Here are 10 crystals of space group R-3m with their density, density of states near the Fermi level, mean nearest-neighbour distance and formation energy, all calculated with SCAN in VASP 6.6.1.

| crystal | density (g/cm³) | DOS within 0.2 eV of the Fermi level (states/eV per atom) | mean nearest-neighbour distance (Å) | formation energy (eV/atom) |
|---|---|---|---|---|
| Zr2Hf3N5 | 11.251 | 0.316 | 2.241 | −1.9859 |
| Sc2GeS | 4.186 | 0.260 | 2.682 | −1.5176 |
| Sc2TeSe | 5.387 | 0.557 | 2.770 | −1.5064 |
| Sc2GeSe | 4.820 | 0.170 | 2.724 | −1.3959 |
| Sc2GeTe | 5.174 | 0.146 | 2.794 | −1.1351 |
| Zr2Mo3N5 | 8.309 | 0.497 | 2.194 | −0.8852 |
| Hf2Al3Ir | 10.733 | 0.541 | 2.704 | −0.8208 |
| Hf2Al3Rh | 9.153 | 0.695 | 2.696 | −0.7703 |
| IrRu | 18.216 | 0.807 | 2.643 | −0.0426 |
| NiIr | 17.192 | 1.167 | 2.542 | −0.0243 |

As a rule, though not a strict one, a crystal with a higher formation energy also has a higher density of states near the Fermi level. Compare Sc2GeTe with Zr2Hf3N5. The formation energy is −1.1351 eV/atom for Sc2GeTe and −1.9859 eV/atom for Zr2Hf3N5. The density of states near the Fermi level is 0.146 states/eV per atom and 0.316 states/eV per atom. So Sc2GeTe has the higher formation energy and yet the lower density of states near the Fermi level.

The formation energy is highest for NiIr, at −0.0243 eV/atom, and lowest for Zr2Hf3N5, at −1.9859 eV/atom. The mean formation energy is −0.2959 eV/atom among the crystals that contain iridium (there are 3) and −1.3138 eV/atom among the others.